Below are volume per atom and elastic constant C13 for 13 crystals of space group P4mm. All values come from PET-OMat-S calculations run in UPET 0.3.1.

```
crystal      volume per atom (Å³)  C13 (GPa)
LaCeCo2Si2                  19.37         48
MnFe4Co2Ni3                 11.10        122
Ba2Pd4Ge3P                  21.18         54
TiCoAg2                     15.79         94
CoNi2Cu4Pt                  11.91        170
AlCuIrRu                    13.46        182
CsTlICl                     48.43          4
Ti2Al3NiRu4                 13.79        112
CrFeNiPt                    12.62        144
Cu2SnAsP                    19.98         44
TiPtRuW                     15.61        181
TiNiIrRu                    13.81        216
Al2CuIr                     14.10        119
```

CsTlICl and MnFe4Co2Ni3 mark the two ends of the range in volume per atom, with 48.43 Å³ and 11.10 Å³. In general, the elastic constant C13 decreases as the volume per atom increases, though not in every case. TiNiIrRu and MnFe4Co2Ni3 go against this. TiNiIrRu has the larger volume per atom (13.81 Å³ against 11.10 Å³), yet its elastic constant C13, 216 GPa, is higher than that of MnFe4Co2Ni3, 122 GPa.